Point defects in crystals that contain lanthanum: maximum atomic spin moment and maximum gap near the Fermi level

The table below lists the maximum atomic spin moment and maximum gap near the Fermi level of 8 point defects in crystals that contain lanthanum. All values were calculated with LDA in CP2K 2026.2. The atomic positions and cell shapes come from an earlier relaxation with r2SCAN.

\begin{tabular}{lrrrr}
\hline
crystal & crystal structure & defect & max. spin moment of an atom (μB) & max. gap near the Fermi level (eV) \\
\hline
LaAlO3 & R-3c & Zn-doped, cell of 70 atoms & 0.09 & 3.683 \\
CaLaAlO4 & I4mm & Zn-doped, cell of 35 atoms & 0.13 & 2.778 \\
LaGaO3 & R-3c & Hg-doped, cell of 30 atoms & 0.17 & 2.243 \\
La3ScO6 & Amm2 & 16.7\% F & 0.34 & 3.073 \\
LaGaS2O & Pbcm & P-doped, cell of 40 atoms & 0.48 & 1.683 \\
KLaTi2O6 & P4/mmm & 4.17\% N & 0.67 & 1.038 \\
CsLaS2 & R-3m & P-doped, cell of 28 atoms & 0.72 & 1.557 \\
LaVO4 & I4\_1/amd & 4.17\% N & 0.84 & 1.864 \\
\hline
\end{tabular}

There is a tendency in the table: where the maximum atomic spin moment is larger, the maximum gap near the Fermi level is usually smaller. It is a tendency, not a strict law, so some crystals may not follow it. LaVO4 with 4.17% N does not follow this pattern. Its maximum atomic spin moment of 0.84 μB is larger than the 0.67 μB of KLaTi2O6 with 4.17% N, yet its maximum gap near the Fermi level, 1.864 eV, is larger than that of KLaTi2O6 with 4.17% N (1.038 eV).